# Films that contain molybdenum and their calculated surface energy, density of states near the Fermi level and work function

Collected here are the surface energy, density of states near the Fermi level and work function of 9 films that contain molybdenum. None of the values is taken from experiment, since each was obtained in a PBEsol calculation with GPAW.

```
crystal         crystal structure    film  surface energy (J/m²)  DOS within 0.2 eV of the Fermi level (states/eV per atom)  work function (eV)
MoB4(110)                    Immm  10.1 Å                    2.3                                                       0.24               5.132
W2MoSi6(100)                 C2/m  11.8 Å                    2.8                                                       0.34               4.823
MoAsP(010)                 Cmc2_1  22.9 Å                    1.2                                                       0.27               4.790
NbW2MoSi8(010)               Cmmm  11.9 Å                    2.6                                                       0.45               4.464
TiNbMo2(010)                 Imm2   4.4 Å                    2.6                                                       1.30               4.431
Mo6C5(110)                   C2/m   8.8 Å                    2.1                                                       0.47               4.130
TiMoSi2(100)                 Imm2   4.6 Å                    2.3                                                       0.64               3.965
Nb2MoSi6(001)                C222  19.6 Å                    2.4                                                       0.50               3.956
NbMo3(0001)                  R-3m   4.6 Å                    3.3                                                       1.23               3.701
```

The work function spans a range from 3.701 eV for NbMo3(0001) up to 5.132 eV for MoB4(110). A general tendency emerges from the data, in that a lower density of states near the Fermi level is usually found in crystals with a larger work function. An exception to the trend appears when TiNbMo2(010) is compared with Nb2MoSi6(001). The work function of TiNbMo2(010), 4.431 eV, is larger than that of Nb2MoSi6(001), 3.956 eV, and still its density of states near the Fermi level is higher, 1.30 states/eV per atom against 0.50 states/eV per atom. NbW2MoSi8(010) and TiNbMo2(010) have nearly the same work function, 4.464 eV and 4.431 eV, but clearly different values of density of states near the Fermi level, namely 0.45 states/eV per atom and 1.30 states/eV per atom.